**Crystals that contain caesium: minimum direct gap and effective electron mass**

Calculated with r2SCAN in GPAW: minimum direct gap and effective electron mass for 9 crystals that contain caesium. Geometries come from an earlier relaxation with PBE. Mean atomic mass is not a calculated result. It follows from the formula.

```
crystal    structure  mean atomic mass (u)  minimum direct gap (eV)  electron mass (mₑ)
CsNaF2          R-3m                    48                    6.251                0.45
Cs2NaYF6       Fm-3m                    49                    7.756                0.47
Cs2NaInF6      Fm-3m                    52                    6.141                0.59
CsMgCl3     P6_3/mmc                    53                    5.902                0.39
Cs2NaLaF6      Fm-3m                    54                    7.512                0.47
Cs2NaBiF6      Fm-3m                    61                    5.647                4.21
CsReO4      I4_1/amd                    64                    4.490                2.66
CsTlBrF         P4mm                   109                    3.111                0.47
CsInI2         P-3m1                   125                    2.880                0.42
```

Effective electron mass is largest for Cs2NaBiF6 (4.21 mₑ) and smallest for CsMgCl3 (0.39 mₑ). Effective electron mass and mean atomic mass are not clearly related here.